Below are the longitudinal speed of sound and elastic constant C13 of 17 crystals that contain nickel. All values come from calculations with SevenNet-l3i5 in SevenNet.

\begin{tabular}{lrrr}
\hline
crystal & structure & longitudinal speed of sound (km/s) & C13 (GPa) \\
\hline
FeCoNi2 & R-3m & 5.3 & 26.1 \\
EuAl9NiPd & P-6m2 & 5.2 & 63.0 \\
Mg2GaNi3 & R-3m & 5.4 & 82.9 \\
Mn3Ni3Ge2 & R-3m & 4.8 & 86.2 \\
Co6NiPt & P-6m2 & 5.1 & 94.9 \\
FeNiPt & P3m1 & 4.5 & 122.9 \\
Al4CoNiPd2 & I4mm & 5.3 & 138.7 \\
Al2NiRu & P4/mmm & 5.8 & 140.0 \\
NiIrSi4 & R-3m & 4.8 & 144.4 \\
Al4CoNiRu2 & I4/mmm & 6.3 & 145.1 \\
Co2Ni2RuSi10 & R3m & 6.4 & 156.2 \\
MnNiP2 & P-3m1 & 6.1 & 159.4 \\
Co3Ni2Pd & P-3m1 & 6.2 & 175.4 \\
Fe2CoNi & I4/mmm & 5.7 & 182.8 \\
HfVNi2 & P4/mmm & 4.6 & 191.7 \\
NiIrGe & P4/nmm & 4.8 & 201.2 \\
Co2NiPt12 & I4/m & 4.4 & 230.0 \\
\hline
\end{tabular}

The highest elastic constant C13 in the table belongs to Co2NiPt12 (230.0 GPa), the lowest to FeCoNi2 (26.1 GPa). In this table, the elastic constant C13 and the longitudinal speed of sound show no clear relation. Consider NiIrSi4 and Al4CoNiRu2: the elastic constants C13 are nearly equal, 144.4 GPa and 145.1 GPa, but the longitudinal speeds of sound are 4.8 km/s and 6.3 km/s.